The table below lists the density, density of states near the Fermi level, mean nearest-neighbour distance and lattice parameter c of 9 crystals of space group P4/nmm that contain arsenic, calculated at the PBE level with the unnamed code.

| crystal | density (g/cm³) | DOS within 0.2 eV of the Fermi level (states/eV per atom) | mean nearest-neighbour distance (Å) | c (Å) |
|---|---|---|---|---|
| GdCuAs2 | 8.0 | 0.3 | 2.695 | 9.95 |
| YCuAs2 | 6.6 | 0.2 | 2.685 | 9.89 |
| ErCuAs2 | 8.4 | 1.7 | 2.686 | 9.74 |
| TmCuAs2 | 8.4 | 1.9 | 2.685 | 9.69 |
| NbSiAs | 6.6 | 0.2 | 2.620 | 7.96 |
| TaSiAs | 9.6 | 0.3 | 2.620 | 7.93 |
| MoSiAs | 7.1 | 0.6 | 2.570 | 7.77 |
| WSiAs | 10.1 | 0.5 | 2.579 | 7.72 |
| CuHgAs | 9.8 | 0.3 | 2.500 | 7.38 |

The lattice parameter c is largest for GdCuAs2 (9.95 Å) and smallest for CuHgAs (7.38 Å). In general, a larger lattice parameter c goes along with a larger mean nearest-neighbour distance in this set. Not all pairs follow the trend. For YCuAs2, the lattice parameter c is larger than for ErCuAs2 (9.89 Å against 9.74 Å), while the mean nearest-neighbour distance of YCuAs2 (2.685 Å) is smaller than that of ErCuAs2 (2.686 Å). The 4 crystals that contain silicon have a mean lattice parameter c of 7.84 Å, while the remaining ones average 9.33 Å.